# Computed values for films with (001) faces: surface energy and maximum atomic spin moment

The table lists the surface energy and maximum atomic spin moment of 10 films with (001) faces. The values were calculated with PBEsol in GPAW 26.7.0.

| crystal | crystal structure | film | surface energy (J/m²) | max. spin moment of an atom (μB) |
|---|---|---|---|---|
| FeB4(001) | Pnnm | 9.0 Å | 2.857 | 0.802 |
| Co2Cu(001) | P2/m | 12.1 Å | 1.963 | 1.741 |
| MnFe2Ni3(001) | P2/m | 12.2 Å | 2.547 | 2.797 |
| FeNi(001) | Pmma | 4.3 Å | 2.369 | 2.813 |
| MnGe(001) | P2_13 | 9.4 Å | 1.661 | 2.820 |
| Fe2Ni(001) | Cmcm | 5.1 Å | 2.724 | 2.846 |
| MnSe2(001) | Pa-3 | 5.8 Å | 0.613 | 3.027 |
| KFeCl3(001) | Pnma | 7.1 Å | 0.254 | 3.397 |
| FeF2(001) | rutile | 4.2 Å | 0.576 | 3.688 |
| Mn2AgPdAs2(001) | P-4m2 | 19.5 Å | 0.742 | 3.914 |

The maximum atomic spin moment and the surface energy tend to move in opposite directions. A larger maximum atomic spin moment usually goes with a lower surface energy. Fe2Ni(001) and Co2Cu(001) are an exception. Fe2Ni(001) has the larger maximum atomic spin moment (2.846 μB against 1.741 μB). Yet its surface energy is higher, at 2.724 J/m² against 1.963 J/m². Among these crystals, the surface energy is highest for FeB4(001) and lowest for KFeCl3(001). The values are 2.857 J/m² and 0.254 J/m².